### Computed mean nearest-neighbour distance and formation energy for crystals that contain caesium

For 11 crystals that contain caesium, the table gives mean nearest-neighbour distance and formation energy as calculated with PBE in GPAW. The column of mean atomic mass follows from the formula alone.

| crystal | mean nearest-neighbour distance (Å) | mean atomic mass (u) | formation energy (eV/atom) |
|---|---|---|---|
| Cs2ZrFe3F12 (R-3m) | 2.147 | 41.81 | −2.635 |
| CsGaSe3 (P2_1/c) | 2.676 | 87.91 | −0.808 |
| Cs2Rb2Se3S3 (Cm) | 2.739 | 76.98 | −0.824 |
| Cs2ZnCdBr3Cl3 (P3m1) | 2.830 | 78.97 | −1.445 |
| CsLaAl2As2 (Pm) | 2.837 | 79.27 | −0.495 |
| Cs2SnI4Cl2 (I4/mmm) | 3.037 | 107.00 | −1.226 |
| CsTlI3 (cubic perovskite) | 3.403 | 143.60 | −0.996 |
| CsSrI3 (P1) | 3.410 | 120.25 | −1.783 |
| Cs2BrCl (P4mm) | 3.706 | 95.29 | −1.906 |
| Cs4Br3Cl (Cmmm) | 3.737 | 100.85 | −1.876 |
| CsI (CsCl type) | 4.044 | 129.91 | −1.653 |

Crystals with a higher mean atomic mass mostly have a larger mean nearest-neighbour distance as well, though not without exceptions. CsTlI3 runs against this: its mean atomic mass is higher than that of Cs4Br3Cl (143.60 u against 100.85 u), yet its mean nearest-neighbour distance, 3.403 Å, is smaller than the 3.737 Å of Cs4Br3Cl.

Comparing CsGaSe3 with Cs2ZnCdBr3Cl3 gives a further exception: the mean atomic mass is higher for CsGaSe3 (87.91 u) than for Cs2ZnCdBr3Cl3 (78.97 u), but the mean nearest-neighbour distance is smaller for CsGaSe3 (2.676 Å) than for Cs2ZnCdBr3Cl3 (2.830 Å). With 4.044 Å, CsI has the largest mean nearest-neighbour distance in the table, while Cs2ZrFe3F12 has the smallest, 2.147 Å.

Caution: some of these crystals exist only on paper, and calculations like these cannot tell whether all of them can be made.